In the following table, 6 sheets that contain germanium are compared by their effective electron mass and mean nearest-neighbour distance, each value calculated with rVV10 in the unnamed plane-wave code.

<table>
<tr><th>crystal</th><th>form</th><th>electron mass (mₑ)</th><th>mean nearest-neighbour distance (Å)</th></tr>
<tr><td>TiGeTe6</td><td>2 layers</td><td>0.116</td><td>2.837</td></tr>
<tr><td>Ge4NClF4</td><td>2 layers</td><td>3.884</td><td>1.995</td></tr>
<tr><td>GeBi2Te4</td><td>single layer</td><td>0.102</td><td>3.064</td></tr>
<tr><td>GeSb2Te2Se2</td><td>single layer</td><td>0.104</td><td>2.908</td></tr>
<tr><td>GeSe</td><td>3 layers</td><td>0.173</td><td>2.602</td></tr>
<tr><td>MgGeSn2O4</td><td>2 layers</td><td>0.473</td><td>2.063</td></tr>
</table>

Each step up in effective electron mass is a step down in mean nearest-neighbour distance, with no exception in the table.